### Data brief on crystals of space group P2/m that contain phosphorus: lattice parameter c and density

The table lists 12 crystals of space group P2/m that contain phosphorus with their lattice parameter c and density. I calculated all values with r2SCAN in VASP 6.6.1.

| crystal | c (Å) | density (g/cm³) |
|---|---|---|
| BaCaMg4P4 | 7.46 | 2.8 |
| Y2Sc2AlInP6 | 9.40 | 4.1 |
| Sc4Sb2AsP | 7.01 | 4.9 |
| TiPtP2Cl2 | 6.18 | 5.2 |
| Y4Sb2AsP | 7.38 | 5.5 |
| ZrPtP2Cl2 | 6.15 | 5.6 |
| Ga3SbP2 | 9.44 | 5.7 |
| Ti4Sb2AsP | 6.71 | 5.9 |
| Sn2Pb2P2BrCl | 7.77 | 6.2 |
| SnPbPBr | 7.86 | 6.4 |
| HfPtP2Cl2 | 6.12 | 6.8 |
| Lu4Sb2AsP | 7.22 | 8.7 |

The largest lattice parameter c in the table belongs to Ga3SbP2, at 9.44 Å, and the smallest to HfPtP2Cl2, at 6.12 Å. I find no clear link between the density and the lattice parameter c for these crystals. With densities of 5.6 g/cm³ and 5.7 g/cm³, ZrPtP2Cl2 and Ga3SbP2 are almost alike. Their lattice parameters c, 6.15 Å and 9.44 Å, are not.